Longitudinal speed of sound and volume per atom computed for crystals that contain cadmium

For 13 crystals that contain cadmium, longitudinal speed of sound and volume per atom were calculated with PBEsol using VASP 6.6.1. The results are given below.

```
crystal       structure  longitudinal speed of sound (km/s)  volume per atom (Å³)
MgCdC2O6            R-3                               6.501                  10.3
ZnCdW2O8             P2                               4.973                  11.8
Mg3CdO4            Amm2                               6.203                  13.5
Ba2CdWO6          Fm-3m                               5.243                  14.5
CdO            wurtzite                               4.360                  16.3
Be4CdSe4S          Imm2                               5.388                  18.3
CdPtPb     half-Heusler                               3.067                  23.0
Mg2CdS3           I-4m2                               5.209                  23.3
Zn2CdTeS2          P3m1                               4.277                  23.8
AlCdAsSe            R3m                               4.463                  25.2
GaCdAsSe            R3m                               4.143                  25.2
RbCdP            P4/nmm                               3.309                  26.7
HgCdTe2             R3m                               2.973                  34.4
```

The largest value of volume per atom is found for HgCdTe2, the smallest for MgCdC2O6. The two values are 34.4 Å³ and 10.3 Å³. A larger volume per atom is mostly accompanied by a lower longitudinal speed of sound. The tendency does not hold for AlCdAsSe compared with CdPtPb. Although the volume per atom of AlCdAsSe is larger (25.2 Å³ against 23.0 Å³), its longitudinal speed of sound, 4.463 km/s, is higher than the 3.067 km/s of CdPtPb.

It cannot be concluded from these calculations that all of these crystals can be made. Some exist only on paper.